### A table of surface energy and mean nearest-neighbour distance for films that contain yttrium

Collected here are the surface energy and mean nearest-neighbour distance of 13 films that contain yttrium, as obtained from PET-OMAD-S calculations in UPET.

\begin{tabular}{lrrrr}
\hline
crystal & crystal structure & film & surface energy (J/m²) & mean nearest-neighbour distance (Å) \\
\hline
YSn3(111) & Cu3Au type & 5.4 Å & 0.58 & 3.181 \\
NaYBi(100) & I4/mmm & 9.6 Å & 0.59 & 3.120 \\
YSb(001) & rock salt & 18.6 Å & 0.62 & 3.026 \\
YAu(110) & CsCl type & 10.2 Å & 0.93 & 2.929 \\
YSc2InN4(100) & I-4m2 & 11.5 Å & 1.04 & 2.218 \\
Y2C(11-20) & R-3m & 7.2 Å & 1.08 & 2.253 \\
YSc2N3(110) & I4/mmm & 4.6 Å & 1.11 & 2.154 \\
YZn4Au(11-20) & P6/mmm & 8.8 Å & 1.13 & 2.631 \\
Y2Pd2Pb(100) & P4/mbm & 3.9 Å & 1.25 & 2.777 \\
YAuGe(11-20) & P6\_3mc & 9.0 Å & 1.36 & 2.666 \\
LiYSi(10-10) & P-62m & 12.0 Å & 1.38 & 2.728 \\
YSc2AlN4(010) & Cm & 7.9 Å & 2.59 & 2.043 \\
YSc5N6(100) & C2/m & 9.7 Å & 2.84 & 2.105 \\
\hline
\end{tabular}

In most cases, a crystal with a larger mean nearest-neighbour distance has a lower surface energy. Y2Pd2Pb(100) and YSc2InN4(100) run against this tendency: the mean nearest-neighbour distance of Y2Pd2Pb(100) is larger (2.777 Å against 2.218 Å), yet its surface energy is higher (1.25 J/m² against 1.04 J/m²).

YSc5N6(100) has the highest surface energy in the table, 2.84 J/m², and YSn3(111) the lowest surface energy, 0.58 J/m². A mean surface energy of 1.90 J/m² is found for the 4 crystals that contain scandium, compared with 0.99 J/m² for the others.